Calculated electron affinity, band gap and ionisation energy for sheets that contain selenium

Here you find 6 sheets that contain selenium, each with its electron affinity, band gap and ionisation energy. These numbers come from r2SCAN+D4 calculations run in the unnamed plane-wave code.

```
crystal,form,electron affinity (eV),band gap (eV),ionisation energy (eV)
GaSe,single layer,3.480,2.57,6.05
Ga3InSe4,2 layers,4.040,1.79,5.83
MgSbSe3,3 layers,4.849,1.37,6.22
InSe,2 layers,3.795,1.85,5.64
In2SeS,2 layers,4.384,1.66,6.04
AlIn5TeSe3S2,single layer,4.115,1.92,6.03
```

The largest band gap in the table belongs to GaSe, with 2.57 eV, and the smallest to MgSbSe3, with 1.37 eV. Crystals with a larger electron affinity mostly have a smaller band gap. AlIn5TeSe3S2 and Ga3InSe4 go against this tendency. With an electron affinity of 4.115 eV, AlIn5TeSe3S2 is above Ga3InSe4 (4.040 eV), while the band gap of AlIn5TeSe3S2, 1.92 eV, is larger than that of Ga3InSe4, 1.79 eV.